## Crystals that contain gallium compared by density and volume per atom

For this exercise we calculated the density and volume per atom of 9 crystals that contain gallium with PBEsol, using VASP, and collected the results in the table. Unlike the other values, the mean atomic mass needs no calculation beyond the formula.

```
crystal	structure	mean atomic mass (u)	density (g/cm³)	volume per atom (Å³)
Ga5BAs2N4	P3m1	47.1	5.8	13.391
GaIn4N5	I-4	59.9	6.8	14.588
GaIr2Ge	P2_1/c	131.7	14.8	14.821
GaInAg6	P4/mmm	104.0	10.1	17.060
Ga3Ag	Cmmm	79.3	7.7	17.138
Ga3In3Sb2N4	P3m1	71.1	6.7	17.733
GaAgSe2	Cm	83.9	5.6	24.939
AlGa2InSb2As2	Pm	84.3	5.2	27.010
K3GaCl6	Fm-3m	40.0	2.3	28.757
```

Crystals with a larger volume per atom mostly have a lower density, although this is a tendency rather than a strict rule. The tendency does not hold for GaInAg6 and Ga5BAs2N4. The volume per atom of GaInAg6 is larger, 17.060 Å³ against 13.391 Å³, but its density, 10.1 g/cm³, is higher than that of Ga5BAs2N4, 5.8 g/cm³. Compared with Ga5BAs2N4, the crystal GaInAg6 packs its atoms less tightly but is still denser. Its atoms are heavier on average, 104.0 u against 47.1 u. With density equal to mean atomic mass divided by volume per atom, the heavier atoms explain the difference completely. Compare GaIn4N5 and GaIr2Ge. The volume per atom hardly differs (14.588 Å³ against 14.821 Å³), while the density differs clearly (6.8 g/cm³ against 14.8 g/cm³).